The following 6 films that contain phosphorus were calculated with revPBE. The program was Quantum ESPRESSO 7.5. The table shows their electron affinity, ionisation energy and band gap. A prior relaxation with PBEsol provided the crystal structures.

\begin{tabular}{lrrrrr}
\hline
crystal & crystal structure & film & electron affinity (eV) & ionisation energy (eV) & band gap (eV) \\
\hline
BP(110) & zinc blende & 8.0 Å & 5.0 & 5.61 & 0.6 \\
B2PN(11-20) & R3m & 8.7 Å & 4.5 & 4.74 & 0.2 \\
InBP2(11-20) & R3m & 9.1 Å & 4.3 & 4.64 & 0.3 \\
AlGa2AsP2(100) & I-4m2 & 7.8 Å & 4.1 & 5.21 & 1.2 \\
GaAlP2(11-20) & P3m1 & 11.5 Å & 3.9 & 5.51 & 1.6 \\
GaP(10-10) & wurtzite & 13.3 Å & 3.7 & 5.13 & 1.4 \\
\hline
\end{tabular}

The band gap and the electron affinity tend to move in opposite directions. Where the band gap is larger, the electron affinity is mostly smaller. BP(110) is an exception. Its band gap is larger than that of B2PN(11-20) (0.6 eV against 0.2 eV). Yet its electron affinity, 5.0 eV, is larger than that of B2PN(11-20), 4.5 eV. The 3 crystals that contain boron have a mean electron affinity of 4.6 eV. For the others, the mean is 3.9 eV.